## Tabulated volume per atom and minimum direct gap of crystals of space group Cmmm

For 13 crystals of space group Cmmm, the volume per atom and minimum direct gap were calculated with PBEsol in the unnamed plane-wave code. The values are collected in the following table.

```
crystal,volume per atom (Å³),minimum direct gap (eV)
Bi4TeSO4,18.7,1.2
W2MoO9,14.9,1.0
Ba2CaZr3O9,14.3,3.4
BaSrZr2O6,14.2,3.3
TaBiO4,14.1,1.7
KTaO3,13.3,2.8
HfSn3O8,12.3,1.9
Zr3GeO8,11.9,2.3
Ti3PbO8,11.2,1.0
Ge3PbO8,10.5,0.3
ZrGe3O8,10.3,1.9
HfSiO4,10.1,1.8
TiSi3O8,8.5,1.7
```

Of all entries, Bi4TeSO4 shows the largest volume per atom and TiSi3O8 the smallest, with values of 18.7 Å³ and 8.5 Å³. Knowing the minimum direct gap of a crystal in this table gives no clear indication of its volume per atom.